For 18 crystals of space group P4/mmm, I ran PET-OMat-S calculations in UPET and collected the longitudinal speed of sound, Poisson's ratio and maximum zone-centre phonon frequency without LO shift in the table below.

| crystal | longitudinal speed of sound (km/s) | Poisson's ratio | max. phonon at Γ, no LO shift (cm⁻¹) |
|---|---|---|---|
| NbMoCN | 7.439 | 0.326 | 499.3 |
| TiMoN2 | 7.353 | 0.364 | 456.3 |
| K2ZrWO6 | 7.083 | 0.232 | 778.5 |
| Sr2HfCrO6 | 6.619 | 0.254 | 754.8 |
| TaNbP8 | 6.080 | 0.262 | 414.9 |
| BaZrFe2O6 | 6.053 | 0.335 | 772.9 |
| AlCu2Mo | 5.795 | 0.306 | 296.8 |
| Ni3PtRu4 | 5.666 | 0.302 | 234.1 |
| Ti2GaMo | 5.578 | 0.313 | 289.3 |
| Fe5Co3Ni2 | 5.433 | 0.326 | 268.3 |
| Nb5WMo4 | 5.352 | 0.380 | 246.7 |
| Al4CuIr5 | 5.221 | 0.280 | 423.8 |
| LaGa5Fe | 4.547 | 0.222 | 233.3 |
| MnGa2Ru | 4.520 | 0.322 | 218.5 |
| MnFe2PdPt2 | 4.458 | 0.312 | 235.6 |
| Li3Sb | 4.256 | 0.260 | 374.4 |
| Mn4In5Ni | 3.750 | 0.271 | 198.9 |
| La2CdCu | 3.207 | 0.319 | 105.0 |

Of all entries, NbMoCN has the highest longitudinal speed of sound (7.439 km/s), while the longitudinal speed of sound of La2CdCu is lowest (3.207 km/s). There is a tendency for the longitudinal speed of sound to be higher where the maximum zone-centre phonon frequency without LO shift is higher. The trend breaks for Li3Sb and Ni3PtRu4. Although Li3Sb has the higher maximum zone-centre phonon frequency without LO shift of the two (374.4 cm⁻¹ and 234.1 cm⁻¹), its longitudinal speed of sound is lower, at 4.256 km/s against 5.666 km/s. For the 3 crystals that contain manganese, the mean longitudinal speed of sound comes to 4.243 km/s, compared with 5.712 km/s for all other entries.